# Summary of distance to the site's neighbours and change in volume per atom for point defects in crystals that contain cadmium

For 6 point defects in crystals that contain cadmium we calculated the distance to the site's neighbours and change in volume per atom with RPBE in SIESTA. The values are set out in the following table.

```
crystal     crystal structure                                                             defect  mean distance to neighbours (Å)  change in volume (%)
SrCd                CsCl type                                                           6.25% In                           3.5190                   0.7
BaCaCd4Sb4               P2/m                                                             25% Ga                           3.1458                  -0.2
CdHgTeS                  Pmm2                      25% Au, +2% biaxial strain in the (001) plane                           2.6931                  -1.8
ZnCd5Se5S                  Cm                                                             10% Au                           2.6840                  -0.7
Cd2HgSeS2                P3m1                                         In-doped, cell of 24 atoms                           2.6721                   1.3
CdS                      Imm2  Mn-doped, −1% biaxial strain in the (110) plane, cell of 32 atoms                           2.4280                  -0.8
```

The change in volume per atom ranges from -1.8 % for CdHgTeS with 25% Au to 1.3 % for In-doped Cd2HgSeS2. The distance to the site's neighbours shows no clear dependence on the change in volume per atom in these results.